Table of density, density of states near the Fermi level and Fermi velocity for crystals of space group P4/mmm

The table below gives calculated density, density of states near the Fermi level and Fermi velocity for 19 crystals of space group P4/mmm, obtained with PBE as implemented in VASP. Mean atomic mass depends only on the formula, so it is listed as given rather than computed.

```
crystal	density (g/cm³)	DOS within 0.2 eV of the Fermi level (states/eV per atom)	mean atomic mass (u)	mean Fermi velocity (×10⁵ m/s)
Pt3Ir	21.026	1.708	194	3.16
TiMo	7.319	1.310	72	3.95
Ti2ZnNi	6.248	1.303	55	1.93
Hf3Mn	12.897	1.278	148	2.87
Ta3Mo	15.103	1.149	160	5.27
Ni2CN	7.033	0.787	36	3.41
TiVAl2	4.166	0.781	38	3.66
MgCuPBr	4.372	0.623	50	4.12
Ti2SiGe	5.344	0.615	49	3.76
Mn2ZnPd	8.021	0.601	70	4.71
NbWSiC	9.629	0.596	79	5.40
ZrTaAl2	7.527	0.590	82	5.32
ZrRuSi2	6.746	0.546	62	4.94
AlCo2Mo	8.166	0.514	60	3.74
ScHfRu2	10.518	0.452	106	6.12
CuHg2Ir	15.970	0.446	164	6.07
Sc2CN	3.952	0.441	29	5.24
HfGa2Ag	10.047	0.332	106	7.05
Cu2AgSn	9.022	0.304	88	10.87
```

On the whole, mean atomic mass and density rise together: where the mean atomic mass is higher, the density tends to be higher as well. One counter-example is TiMo, whose mean atomic mass of 72 u is higher than the 60 u of AlCo2Mo. Even so, its density is lower, at 7.319 g/cm³ compared with 8.166 g/cm³. The volume per atom of TiMo is 16.315 Å³, compared with 12.241 Å³ for AlCo2Mo. That difference outweighs the heavier atoms of TiMo, which is why TiMo ends up the less dense of the two. MgCuPBr and Ni2CN also run against the trend. At 50 u, the mean atomic mass of MgCuPBr is higher than that of Ni2CN, which is 36 u. Even so, MgCuPBr has the lower density: 4.372 g/cm³, compared with 7.033 g/cm³ for Ni2CN. A larger volume per atom explains why MgCuPBr is less dense than Ni2CN despite its heavier atoms. The values are 18.870 Å³ for MgCuPBr and 8.465 Å³ for Ni2CN. Across the set, density ranges from 3.952 g/cm³ for Sc2CN to 21.026 g/cm³ for Pt3Ir. Taking only the 4 crystals that contain titanium, the mean density comes to 5.769 g/cm³. The other crystals give a mean of 10.002 g/cm³.

As is usual with PBE, the calculated volumes are likely to be a little larger than measured ones, and the densities correspondingly a little low.